Table of transverse speed of sound, band gap, effective electron mass and volume per atom for crystals of four elements

Listed here are 18 crystals of four elements together with their transverse speed of sound, band gap, effective electron mass and volume per atom, as calculated in the unnamed code at the r2SCAN level.

| crystal | structure | transverse speed of sound (km/s) | band gap (eV) | electron mass (mₑ) | volume per atom (Å³) |
|---|---|---|---|---|---|
| K2AlInTe4 | I-42m | 1.677 | 1.697 | 0.364 | 34.0 |
| RbPb2AsBr2 | P-6m2 | 1.482 | 0.415 | 0.178 | 33.7 |
| Li2HgSiTe4 | I-42m | 1.548 | 1.156 | 0.151 | 30.6 |
| Na2SrCdSb2 | Pmc2_1 | 1.873 | 0.643 | 0.099 | 29.6 |
| Na4MgTe2Cl2 | I4/mmm | 2.211 | 1.350 | 0.374 | 25.7 |
| MgCd5SeS5 | P31m | 1.951 | 1.841 | 0.175 | 25.5 |
| GaInAsP | P-4m2 | 2.817 | 0.859 | 0.061 | 24.2 |
| Th2BrN2Cl | P4mm | 2.194 | 2.913 | 0.718 | 20.6 |
| Th2BrN2Cl | P2_1/m | 2.212 | 2.906 | 0.710 | 20.6 |
| V4Fe4Bi3Sb | P-43m | 2.039 | 0.586 | 0.636 | 16.7 |
| HfMnIrGe | F-43m | 2.538 | 0.487 | 0.379 | 14.6 |
| ScAlIn2N4 | P-42m | 3.411 | 1.807 | 0.237 | 13.8 |
| K2TaBiO6 | Fm-3m | 3.954 | 1.138 | 0.272 | 13.5 |
| ScIn2Cu3O6 | C2/m | 2.647 | 1.390 | 0.621 | 13.4 |
| CaSn2PbO6 | P4/mmm | 3.579 | 2.449 | 0.271 | 13.2 |
| K2TaSbO6 | Fm-3m | 4.572 | 3.358 | 0.361 | 12.5 |
| LaLuAl2O6 | P-3m1 | 3.293 | 3.940 | 0.399 | 12.4 |
| BaSrTi2O6 | Fm-3m | 4.641 | 2.214 | 0.619 | 12.3 |

The transverse speed of sound and the volume per atom tend to move in opposite directions across the table. GaInAsP and V4Fe4Bi3Sb run against this trend. The volume per atom of GaInAsP is larger (24.2 Å³ versus 16.7 Å³), while its transverse speed of sound is higher (2.817 km/s versus 2.039 km/s). Comparing K2TaBiO6 with LaLuAl2O6 gives a further exception. Although the volume per atom is larger for K2TaBiO6 (13.5 Å³) than for LaLuAl2O6 (12.4 Å³), the transverse speed of sound of K2TaBiO6 (3.954 km/s) is higher than that of LaLuAl2O6 (3.293 km/s).